### Point defects in crystals that contain carbon: maximum shift of a host atom and maximum gap near the Fermi level

This log entry collects the maximum shift of a host atom and maximum gap near the Fermi level of 8 point defects in crystals that contain carbon, calculated at the PBE level in GPAW 26.7.0.

| crystal | crystal structure | defect | max. shift of a host atom (Å) | max. gap near the Fermi level (eV) |
|---|---|---|---|---|
| C | diamond | C interstitial, cell of 55 atoms | 0.63 | 1.066 |
| SiPbC2 | P-4m2 | Pb interstitial, cell of 33 atoms | 2.37 | 0.376 |
| HfSn3C4 | P-43m | Sn vacancy, cell of 31 atoms | 0.25 | 0.691 |
| Si5SnC6 | P3m1 | H interstitial, cell of 37 atoms | 0.16 | 1.167 |
| Al4C3 | R-3m | C vacancy (6-fold site), cell of 48 atoms | 0.08 | 0.541 |
| SiC | R3m | C vacancy (site 2 of 5), cell of 39 atoms | 0.07 | 0.891 |
| Si4SnC5 | R3m | H interstitial, cell of 31 atoms | 0.20 | 1.014 |
| TiSiC2 | P3m1 | Si-on-Ti antisite (site 2 of 2), cell of 32 atoms | 0.14 | 1.080 |

The largest maximum shift of a host atom in the table belongs to the Pb interstitial in SiPbC2 (2.37 Å), the smallest maximum shift of a host atom to the C vacancy in SiC (0.07 Å). No clear relation between maximum shift of a host atom and maximum gap near the Fermi level shows up in this table.